# Calculated substitution energy and change in volume per atom of point defects in crystals that contain iron

We begin with a table of 13 point defects in crystals that contain iron, giving the substitution energy and change in volume per atom of each as calculated with PET-OMat-S in the program UPET.

```
crystal,crystal structure,defect,substitution energy (eV),change in volume (%)
ScTi3Fe8,R3m,"Cu-doped, cell of 36 atoms",0.55,0.001
FeAuPd6,P4/mmm,"Pt-doped, cell of 32 atoms",0.18,-0.503
ScTaFe2,Heusler,"Mn-doped, cell of 32 atoms",0.17,0.011
Fe6PdPt,P4/mmm,"Ni-doped, cell of 32 atoms",0.63,-1.403
FeSb3,Im-3,"Sn-doped, cell of 32 atoms",0.44,0.327
FeCu2SnS4,Fmm2,"Ga-doped, cell of 32 atoms",-0.88,-1.621
Fe2CoPd,P4/mmm,"Ga-doped, cell of 32 atoms",-0.96,0.398
FeGe2,I4/mcm,"Mn-doped, cell of 24 atoms",-0.02,0.163
Fe3Co2Ni,P-3m1,"Pt-doped, cell of 36 atoms",-0.25,1.482
MnFe6Co,P4/mmm,"Ir-doped, cell of 32 atoms",0.02,1.617
YFe2,cubic Laves,"Lu-doped, cell of 24 atoms",-0.37,-0.740
Fe3C,Pnma,"Mn-doped, cell of 32 atoms",-0.05,-0.119
MnAlFeAu,F-43m,"Co-doped, cell of 32 atoms",-0.40,-2.426
```

In this table there is no clear relation between the change in volume per atom and the substitution energy. The substitution energy is highest for Ni-doped Fe6PdPt (0.63 eV) and lowest for Ga-doped Fe2CoPd (-0.96 eV).

The defects are neutral, and their energies are for atoms exchanged with the pure elements.